**Density, band gap, effective hole mass and mean nearest-neighbour distance for a set of crystals that contain tantalum**

The table lists density, band gap, effective hole mass and mean nearest-neighbour distance for 15 crystals that contain tantalum. All values were calculated with r2SCAN+D3(BJ)-ATM in the unnamed code.

```json
[
  {"crystal": "YScTa2O8", "structure": "P2", "density (g/cm³)": 7.2, "band gap (eV)": 4.7, "hole mass (mₑ)": 2.5, "mean nearest-neighbour distance (Å)": 1.960},
  {"crystal": "YTaO4", "structure": "C2/c", "density (g/cm³)": 7.6, "band gap (eV)": 4.7, "hole mass (mₑ)": 1.9, "mean nearest-neighbour distance (Å)": 1.959},
  {"crystal": "Y2TaNbO8", "structure": "C2", "density (g/cm³)": 6.6, "band gap (eV)": 4.2, "hole mass (mₑ)": 1.8, "mean nearest-neighbour distance (Å)": 1.955},
  {"crystal": "TaNbAl2O8", "structure": "Cm", "density (g/cm³)": 5.4, "band gap (eV)": 4.2, "hole mass (mₑ)": 2.8, "mean nearest-neighbour distance (Å)": 1.858},
  {"crystal": "ScHfTaO6", "structure": "P4_2nm", "density (g/cm³)": 7.7, "band gap (eV)": 4.0, "hole mass (mₑ)": 2.1, "mean nearest-neighbour distance (Å)": 2.010},
  {"crystal": "YTaSi2O8", "structure": "I-4m2", "density (g/cm³)": 5.7, "band gap (eV)": 3.9, "hole mass (mₑ)": 2.5, "mean nearest-neighbour distance (Å)": 1.713},
  {"crystal": "LaTaSiGeO8", "structure": "I-4m2", "density (g/cm³)": 6.3, "band gap (eV)": 3.6, "hole mass (mₑ)": 1.2, "mean nearest-neighbour distance (Å)": 1.780},
  {"crystal": "YTaO4", "structure": "P2_1", "density (g/cm³)": 7.8, "band gap (eV)": 3.6, "hole mass (mₑ)": 1.9, "mean nearest-neighbour distance (Å)": 2.034},
  {"crystal": "LaTaSi2O8", "structure": "I-4m2", "density (g/cm³)": 5.9, "band gap (eV)": 3.4, "hole mass (mₑ)": 1.2, "mean nearest-neighbour distance (Å)": 1.736},
  {"crystal": "Y2TaNbO8", "structure": "P1", "density (g/cm³)": 6.8, "band gap (eV)": 3.2, "hole mass (mₑ)": 1.8, "mean nearest-neighbour distance (Å)": 2.026},
  {"crystal": "TaNbO5", "structure": "P1", "density (g/cm³)": 6.6, "band gap (eV)": 3.2, "hole mass (mₑ)": 2.0, "mean nearest-neighbour distance (Å)": 1.922},
  {"crystal": "LiTaTeO6", "structure": "Imma", "density (g/cm³)": 5.1, "band gap (eV)": 3.1, "hole mass (mₑ)": 1.3, "mean nearest-neighbour distance (Å)": 1.987},
  {"crystal": "TaCuAg2Te4", "structure": "P-42m", "density (g/cm³)": 6.7, "band gap (eV)": 1.3, "hole mass (mₑ)": 0.6, "mean nearest-neighbour distance (Å)": 2.624},
  {"crystal": "Ta2S5", "structure": "C2/c", "density (g/cm³)": 5.8, "band gap (eV)": 0.6, "hole mass (mₑ)": 0.4, "mean nearest-neighbour distance (Å)": 2.305},
  {"crystal": "TaNbS5", "structure": "P1", "density (g/cm³)": 4.5, "band gap (eV)": 0.5, "hole mass (mₑ)": 1.6, "mean nearest-neighbour distance (Å)": 2.383}
]
```

Where the effective hole mass is larger, the band gap is usually larger too. The tendency does not hold for YTaSi2O8 and YTaO4 (C2/c). YTaSi2O8 has a larger effective hole mass (2.5 mₑ vs. 1.9 mₑ). Its band gap is nonetheless smaller (3.9 eV vs. 4.7 eV). The largest effective hole mass belongs to TaNbAl2O8. The smallest belongs to Ta2S5.